**Maximum atomic spin moment, maximum gap near the Fermi level and distance to the site's neighbours for a set of point defects in crystals that contain sodium**

In the table below, 8 point defects in crystals that contain sodium are listed together with their maximum atomic spin moment, maximum gap near the Fermi level and distance to the site's neighbours, which were calculated with PBE using VASP 6.6.1.

| crystal | crystal structure | defect | max. spin moment of an atom (μB) | max. gap near the Fermi level (eV) | mean distance to neighbours (Å) |
|---|---|---|---|---|---|
| Na3BrO | Pm-3m | 25% S | 0.19 | 2.10 | 3.16 |
| NaGaSi2O6 | C2/c | 25% Sb | 0.21 | 1.92 | 2.04 |
| Na2WO4 | spinel | V-doped, cell of 28 atoms | 0.21 | 3.78 | 1.73 |
| NaCuO2 | C2/m | 16.7% F | 0.26 | 1.72 | 2.04 |
| Na2HCl | C2/m | S-doped, +0.5% biaxial strain in the (10-10) plane, cell of 36 atoms | 0.46 | 3.51 | 2.82 |
| Na3CuO2 | R-3c | Pt-doped, cell of 24 atoms | 0.54 | 1.23 | 1.95 |
| Na2ZnGeO4 | C2/m | Cu-doped, cell of 32 atoms | 0.58 | 0.66 | 2.14 |
| NaLi7O4 | P-43m | Co-doped, cell of 48 atoms | 1.79 | 1.84 | 2.24 |

No consistent connection is found between the maximum gap near the Fermi level and the distance to the site's neighbours of the crystals listed. Of the crystals listed, Na3BrO with 25% S has the largest distance to the site's neighbours, at 3.16 Å, and V-doped Na2WO4 the smallest, at 1.73 Å.